## Crystals that contain hafnium: formation energy, density and volume per atom

For 14 crystals that contain hafnium, the table gives the formation energy, density and volume per atom calculated with PBEsol in VASP 6.6.1.

| crystal | structure | formation energy (eV/atom) | density (g/cm³) | volume per atom (Å³) |
|---|---|---|---|---|
| HfGeSn2O8 | P-4m2 | -1.86 | 3.172 | 26.9 |
| Zr2HfSe6 | I4/mmm | -1.02 | 6.735 | 22.9 |
| HfCd2 | cubic Laves | 0.08 | 11.064 | 20.2 |
| ZrHfTiSiS8 | I-4 | -1.15 | 4.452 | 18.7 |
| Zr2HfTa5Si4 | Cmm2 | -0.67 | 11.411 | 16.7 |
| HfNbRu4Si4 | P4/mmm | -0.59 | 8.759 | 14.9 |
| HfHgO3 | R32 | -2.21 | 9.577 | 14.8 |
| Hf4SiGeSn2O16 | P-4m2 | -2.72 | 7.535 | 12.0 |
| Hf2VN3 | I4/mmm | -1.69 | 11.736 | 10.6 |
| HfV3O8 | Pmmm | -2.66 | 6.106 | 10.4 |
| HfSi2Ge2Sn3O16 | C2 | -2.20 | 6.829 | 10.1 |
| HfVO4 | P2_1 | -2.97 | 8.269 | 9.8 |
| HfV4N5 | I4/m | -1.36 | 8.165 | 9.2 |
| HfTi3H8 | I4/mmm | -0.59 | 6.209 | 7.4 |

Of all entries, Hf2VN3 has the highest density, at 11.736 g/cm³, and HfGeSn2O8 the lowest, at 3.172 g/cm³. Across the table, knowing the formation energy of a crystal says little about its density. Density averages 5.845 g/cm³ among the 3 crystals that contain germanium and 8.408 g/cm³ among the others.